Below are 7 point defects in crystals that contain yttrium with their change in volume per atom and distance to the site's neighbours, as calculated in UPET with PET-OMat-S.

<table>
<tr><th>crystal</th><th>crystal structure</th><th>defect</th><th>change in volume (%)</th><th>mean distance to neighbours (Å)</th></tr>
<tr><td>YZr2Ti</td><td>P3m1</td><td>16.7% Lu</td><td>1.75</td><td>3.23</td></tr>
<tr><td>YAs</td><td>rock salt</td><td>Sb-doped, cell of 32 atoms</td><td>1.28</td><td>3.01</td></tr>
<tr><td>YFe3</td><td>R-3m</td><td>11.1% Co</td><td>−0.06</td><td>2.52</td></tr>
<tr><td>YNi4B</td><td>P6/mmm</td><td>16.7% C</td><td>−0.27</td><td>1.98</td></tr>
<tr><td>YScAl2N4</td><td>C2</td><td>Mg-doped, cell of 32 atoms</td><td>−0.60</td><td>2.24</td></tr>
<tr><td>YNbO4</td><td>C2/c</td><td>Ti-doped, cell of 24 atoms</td><td>−1.03</td><td>1.89</td></tr>
<tr><td>YF3</td><td>ReO3 type</td><td>Hf-doped, cell of 32 atoms</td><td>−1.42</td><td>2.05</td></tr>
</table>

The change in volume per atom ranges from −1.42 % for Hf-doped YF3 up to 1.75 % for YZr2Ti with 16.7% Lu. On the whole, the change in volume per atom and the distance to the site's neighbours go up together: a larger change in volume per atom tends to come with a larger distance to the site's neighbours. YNi4B with 16.7% C and Mg-doped YScAl2N4 go the other way. Although the change in volume per atom of YNi4B with 16.7% C (−0.27 %) is larger than that of Mg-doped YScAl2N4 (−0.60 %), the distance to the site's neighbours of YNi4B with 16.7% C (1.98 Å) is smaller than that of Mg-doped YScAl2N4 (2.24 Å).